Computed band gaps for crystals of space group P2/m

We calculated the band gaps of 6 crystals of space group P2/m with SCAN, using GPAW, and list them in the following table. All calculations used structures relaxed beforehand with PBEsol. The listed mean atomic mass derives from composition alone, not from the calculations.

| crystal | mean atomic mass (u) | band gap (eV) |
|---|---|---|
| NbMo3 | 95.19 | 0.000 |
| WMo3 | 117.92 | 0.000 |
| NbW3 | 161.11 | 0.000 |
| GaInCu2O4 | 46.95 | 0.818 |
| NaLaCd4P4 | 73.54 | 1.174 |
| AlInCu2O4 | 41.61 | 1.368 |

Crystals with a higher mean atomic mass tend to have a smaller band gap. The trend does not hold for NaLaCd4P4 and GaInCu2O4, among others: NaLaCd4P4 has the higher mean atomic mass of the two (73.54 u against 46.95 u) but a larger band gap (1.174 eV against 0.818 eV).